The Young's modulus, formation energy, lattice parameter a and transverse speed of sound of 9 crystals of the Cu3Au type were calculated with LDA in CP2K 2026.2 and are tabulated below.

| crystal | Young's modulus (GPa) | formation energy (eV/atom) | a (Å) | transverse speed of sound (km/s) |
|---|---|---|---|---|
| Mn3Fe | 433 | 0.005 | 3.416 | 4.27 |
| Ni3Si | 324 | -0.511 | 3.427 | 3.85 |
| Ni3Ge | 275 | -0.310 | 3.486 | 3.28 |
| TiZn3 | 141 | -0.230 | 3.813 | 2.71 |
| Al3Cu | 105 | -0.046 | 3.847 | 3.05 |
| ZrZn3 | 144 | -0.279 | 3.962 | 2.69 |
| YGa3 | 115 | -0.597 | 4.167 | 2.58 |
| YAl3 | 163 | -0.488 | 4.176 | 4.23 |
| La3Al | 57 | -0.193 | 4.895 | 1.89 |

Transverse speed of sound and Young's modulus tend to rise together, a higher transverse speed of sound mostly going with a higher Young's modulus. The tendency does not hold for Al3Cu and ZrZn3: the transverse speed of sound of Al3Cu is higher (3.05 km/s against 2.69 km/s), while its Young's modulus is lower (105 GPa against 144 GPa).

The transverse speed of sound of Mn3Fe (4.27 km/s) is close to that of YAl3 (4.23 km/s), while the Young's modulus is 433 GPa and 163 GPa respectively. Mn3Fe has the highest transverse speed of sound in the table, at 4.27 km/s, and La3Al the lowest, at 1.89 km/s.